## Calculated effective hole mass and minimum direct gap of crystals that contain lithium

Using PBE as implemented in VASP 6.6.1, we computed the effective hole mass and minimum direct gap of 13 crystals that contain lithium. The table below summarizes these values.

```
crystal         structure  hole mass (mₑ)  minimum direct gap (eV)
SrLi4Te2Br2        P4/mmm             1.3                     2.40
SrLiLaTi3O9          P3m1             1.4                     2.34
Li3P             P6_3/mmc             0.6                     2.13
LiHS               Pmc2_1             1.0                     3.52
Ba2NaLiP2           P-62m             0.3                     0.80
Li2NbOF5             P3_1             3.2                     4.25
Rb2LiBiCl6         P4/mmm             2.1                     1.54
LiBr            rock salt             1.1                     4.93
Li2Se        antifluorite             0.6                     3.39
Li3LaSbP             P3m1             0.3                     0.99
LiAlF4               R-3m             2.5                     6.81
LiTa2HO6               R3             2.3                     3.61
NaLiC2               Imm2             2.1                     3.54
```

The effective hole mass and the minimum direct gap largely move together, so a larger effective hole mass mostly comes with a larger minimum direct gap. The trend does not hold for Rb2LiBiCl6 and LiHS. Although the effective hole mass of Rb2LiBiCl6, 2.1 mₑ, is larger than that of LiHS, 1.0 mₑ, its minimum direct gap is smaller, at 1.54 eV against 3.52 eV. Another case that runs against the trend involves NaLiC2 and LiBr. Although the effective hole mass of NaLiC2 is larger (2.1 mₑ versus 1.1 mₑ), its minimum direct gap (3.54 eV) is smaller than that of LiBr (4.93 eV). The 3 crystals that contain phosphorus have a mean effective hole mass of 0.4 mₑ, while the others average 1.8 mₑ.